Each row of the table is one of 10 crystals of two elements. The columns hold product of resistivity and mean free path, Fermi velocity and density of states near the Fermi level, and these were computed in FLEUR with PBEsol. The crystal structures were relaxed beforehand with PBE, a different method from the one used for these values.

| crystal | resistivity × mean free path (×10⁻¹⁶ Ω m²) | mean Fermi velocity (×10⁵ m/s) | DOS within 0.2 eV of the Fermi level (states/eV per atom) |
|---|---|---|---|
| IrRu (WC type) | 5.085 | 5.121 | 0.96 |
| GaCo (CsCl type) | 14.165 | 2.487 | 0.64 |
| NbW (CsCl type) | 6.824 | 7.919 | 0.61 |
| LaS (rock salt) | 11.251 | 6.803 | 0.59 |
| ScAl (CsCl type) | 19.799 | 4.553 | 0.42 |
| LiPt (WC type) | 9.904 | 8.530 | 0.31 |
| AlAg (WC type) | 12.075 | 9.978 | 0.26 |
| ZrH2 (I4/mmm) | 19.564 | 4.170 | 0.22 |
| HfH2 (I4/mmm) | 18.984 | 4.768 | 0.18 |
| TiC (rock salt) | 23.595 | 5.619 | 0.15 |

The density of states near the Fermi level and the product of resistivity and mean free path tend to move in opposite directions. A crystal with a higher density of states near the Fermi level usually has a smaller product of resistivity and mean free path. The tendency does not hold everywhere. Take GaCo and LiPt. The density of states near the Fermi level of GaCo is 0.64 states/eV per atom and that of LiPt is 0.31 states/eV per atom, so GaCo has the higher density of states near the Fermi level. Even so, the product of resistivity and mean free path of GaCo is larger than that of LiPt, 14.165 ×10⁻¹⁶ Ω m² compared with 9.904 ×10⁻¹⁶ Ω m². A further exception comes from ScAl and AlAg. Here ScAl has a higher density of states near the Fermi level of 0.42 states/eV per atom, while AlAg has 0.26 states/eV per atom. Even so, the product of resistivity and mean free path of ScAl is larger: 19.799 ×10⁻¹⁶ Ω m² against 12.075 ×10⁻¹⁶ Ω m². The product of resistivity and mean free path is largest for TiC (23.595 ×10⁻¹⁶ Ω m²) and smallest for IrRu (5.085 ×10⁻¹⁶ Ω m²).